## Point defects in crystals that contain phosphorus: change in volume per atom and distance to the site's neighbours

The values in this table are change in volume per atom and distance to the site's neighbours for 10 point defects in crystals that contain phosphorus, calculated in UPET at the PET-OMAD-S+D3(BJ) level.

| crystal | crystal structure | defect | change in volume (%) | mean distance to neighbours (Å) |
|---|---|---|---|---|
| InB2P3 | R3 | 12.5% Sn | 5.8 | 2.5290 |
| GaAlP2 | P3m1 | 12.5% Se | 1.5 | 2.4851 |
| TaP | I4_1md | S-doped, cell of 36 atoms | -0.2 | 2.4852 |
| AlGaPN | P3m1 | Sn-doped, +2% biaxial strain in the (0001) plane, cell of 36 atoms | 1.0 | 2.1318 |
| TaNb2P3 | C2 | 25% Mo | -1.6 | 2.4636 |
| AlBPN | R3m | C-doped, cell of 28 atoms | 0.9 | 1.5872 |
| Al2GaInP4 | P-4m2 | 6.25% Bi | 2.5 | 2.6085 |
| AlP | zinc blende | In-doped, cell of 32 atoms | 1.3 | 2.4985 |
| Ga3As2P | P3m1 | C-doped, cell of 24 atoms | -3.9 | 2.0369 |
| In5As4P | R3m | Ge-doped, cell of 30 atoms | -1.0 | 2.4597 |

Crystals with a larger change in volume per atom tend to have a larger distance to the site's neighbours as well, though this is a tendency rather than a strict rule. C-doped AlBPN and TaNb2P3 with 25% Mo are a case where the trend breaks. Although C-doped AlBPN has the larger change in volume per atom, at 0.9 % versus -1.6 %, its distance to the site's neighbours is smaller, at 1.5872 Å versus 2.4636 Å. A similar case is Sn-doped AlGaPN against S-doped TaP. The change in volume per atom of Sn-doped AlGaPN is larger (1.0 % versus -0.2 %), but its distance to the site's neighbours of 2.1318 Å is smaller than the 2.4852 Å of S-doped TaP. The mean change in volume per atom is 2.4 % for the 3 crystals that contain indium and -0.1 % for all the others.